Table below has 7 point defects in crystals that contain niobium. Columns: distance to the site's neighbours, change in volume per atom and density of states near the Fermi level. All values calculated with HSE06 in the unnamed code.

```
crystal    crystal structure                      defect  mean distance to neighbours (Å)  change in volume (%)  DOS within 0.4 eV of the Fermi level (states/eV per atom)
NbN                  WC type                    5.56% Mo                            2.195                 -0.52                                                       0.06
TaNb3Al12               P2/m  Ge-doped, cell of 32 atoms                            2.821                 -0.02                                                       0.15
Ta2Nb4C3                  Cm  Mo-doped, cell of 27 atoms                            2.146                 -0.77                                                       0.26
Nb2C               CdI2 type  Si-doped, cell of 27 atoms                            2.356                  3.12                                                       0.34
Nb3Te                  Pm-3n                      25% Se                            2.883                 -1.80                                                       0.44
Ta2NbW5                 P2/m                      25% Hf                            2.814                  1.06                                                       0.55
Nb                       bcc  Cr-doped, cell of 32 atoms                            2.722                 -1.12                                                       1.10
```

Si-doped Nb2C has the largest change in volume per atom in the table, 3.12 %. Nb3Te with 25% Se has the smallest, -1.80 %. In this table, change in volume per atom does not track density of states near the Fermi level in any visible way.